A table of films that contain manganese and their density of states near the Fermi level, net spin moment per atom and mean nearest-neighbour distance

Below you will find 16 films that contain manganese, each with its density of states near the Fermi level, net spin moment per atom and mean nearest-neighbour distance. These numbers were calculated, not measured: the method is PBE, and the program is VASP.

| crystal | crystal structure | film | DOS within 0.2 eV of the Fermi level (states/eV per atom) | net moment per atom (μB) | mean nearest-neighbour distance (Å) |
|---|---|---|---|---|---|
| Mn2Fe3(001) | – | 7 Å, Mn at the surface | 1.060 | 2.477 | 2.4541 |
| MnCo2Pd(110) | P4mm | 5.8 Å | 0.992 | 1.985 | 2.4599 |
| MnCoNiPd(110) | Pmm2 | 8.6 Å | 0.951 | 1.643 | 2.4758 |
| MnRuP2(010) | Pmc2_1 | 6.1 Å | 0.817 | 0.307 | 2.2382 |
| MnP(001) | Pnma | 5.8 Å | 0.814 | 1.039 | 2.2803 |
| LaMn2Ge2(101) | I4/mmm | 11.4 Å | 0.771 | 1.000 | 2.5615 |
| Mn2RuSi(110) | F-43m | 4.1 Å | 0.730 | 2.064 | 2.4938 |
| MnNi(110) | P4/mmm | 6.2 Å | 0.698 | 2.211 | 2.4785 |
| Mn2BiSb(11-20) | P-6m2 | 4.2 Å | 0.692 | 1.622 | 2.6787 |
| BaMnCoAs2(100) | I-4m2 | 6.0 Å | 0.640 | 0.728 | 2.5467 |
| MnO(110) | rock salt | 4.7 Å | 0.600 | 2.313 | 2.1235 |
| MnCrSe2(10-10) | P-3m1 | 6.6 Å | 0.594 | 1.980 | 2.5951 |
| Mn2ZnNi(110) | P4/mmm | 8.3 Å | 0.572 | 2.009 | 2.5027 |
| MnBi(10-10) | NiAs type | 3.7 Å | 0.492 | 1.796 | 2.8095 |
| LaMn2Se3(001) | – | 9 Å, Mn at the surface | 0.447 | 1.574 | 2.7936 |
| MnPtSb(110) | half-Heusler | 11.0 Å | 0.410 | 1.350 | 2.6411 |

Of all the crystals in the table, Mn2Fe3(001) has the highest density of states near the Fermi level, 1.060 states/eV per atom, and MnPtSb(110) has the lowest, 0.410 states/eV per atom. As a general tendency, the mean nearest-neighbour distance is smaller where the density of states near the Fermi level is higher. Here is one case that does not fit: the density of states near the Fermi level is 0.951 states/eV per atom for MnCoNiPd(110) and 0.600 states/eV per atom for MnO(110), while the mean nearest-neighbour distance is 2.4758 Å for MnCoNiPd(110) and 2.1235 Å for MnO(110), so MnCoNiPd(110) has the larger mean nearest-neighbour distance of the two. We find the same kind of exception for Mn2BiSb(11-20) and Mn2ZnNi(110). With 0.692 states/eV per atom, Mn2BiSb(11-20) has the higher density of states near the Fermi level, while Mn2ZnNi(110) has 0.572 states/eV per atom. The mean nearest-neighbour distance of Mn2BiSb(11-20), however, is larger: 2.6787 Å against 2.5027 Å for Mn2ZnNi(110).